**Table of band gaps for crystals of space group P1**

The table below lists band gaps for 13 crystals of space group P1, calculated with LDA in VASP 6.6.1. Unlike the other columns, the mean atomic mass is taken from the formula rather than calculated. Band gaps calculated with LDA are usually smaller than measured ones.

| crystal | band gap (eV) | mean atomic mass (u) |
|---|---|---|
| H | 8.4 | 1 |
| H3C2ClF4 | 5.2 | 14 |
| H6CSO | 3.9 | 7 |
| H3CCl | 3.9 | 10 |
| AlN | 3.8 | 20 |
| BN | 3.5 | 12 |
| LiH21O11 | 2.8 | 6 |
| CsCaH3 | 2.0 | 35 |
| Si16O | 0.3 | 27 |
| GaIn2SbAs2 | 0.1 | 95 |
| TiSi16 | 0.0 | 29 |
| Si | 0.0 | 28 |
| PtSn2 | 0.0 | 144 |

Taking the 6 crystals that contain hydrogen separately, their mean band gap comes to 4.4 eV, while the others average 1.1 eV. Broadly, a higher mean atomic mass comes with a smaller band gap in this table, although the pattern is not strict. Compare H3C2ClF4 and LiH21O11: mean atomic mass 14 u and 6 u, band gap 5.2 eV and 2.8 eV. Here the crystal with the higher mean atomic mass has the larger band gap, against the trend.